### Crystals of three elements: Poisson's ratio and transverse speed of sound

10 crystals of three elements, each with its Poisson's ratio and transverse speed of sound. The numbers come from my PET-OMat-S calculations in UPET.

| crystal | Poisson's ratio | transverse speed of sound (km/s) |
|---|---|---|
| ScWC2 (P6_3/mmc) | 0.22 | 4.09 |
| HfNb5B4 (P4/m) | 0.23 | 4.18 |
| ZrWN2 (Pmm2) | 0.25 | 3.98 |
| Li2AgN (P4/mmm) | 0.30 | 2.54 |
| CoNiCu (C2/m) | 0.31 | 2.92 |
| Nb3Mn3Al2 (R3m) | 0.31 | 2.86 |
| PdW2B2 (Immm) | 0.32 | 2.89 |
| MnMoH (P3m1) | 0.35 | 2.74 |
| HfVW (Imma) | 0.37 | 1.93 |
| ThErAu2 (Pmma) | 0.41 | 1.13 |

A higher transverse speed of sound tends to go with a lower Poisson's ratio, though not in every case. Compare PdW2B2 and Li2AgN. The transverse speed of sound of PdW2B2 is higher (2.89 km/s against 2.54 km/s), but its Poisson's ratio, 0.32, is higher than that of Li2AgN, 0.30. Of all entries, HfNb5B4 has the highest transverse speed of sound (4.18 km/s) and ThErAu2 the lowest (1.13 km/s).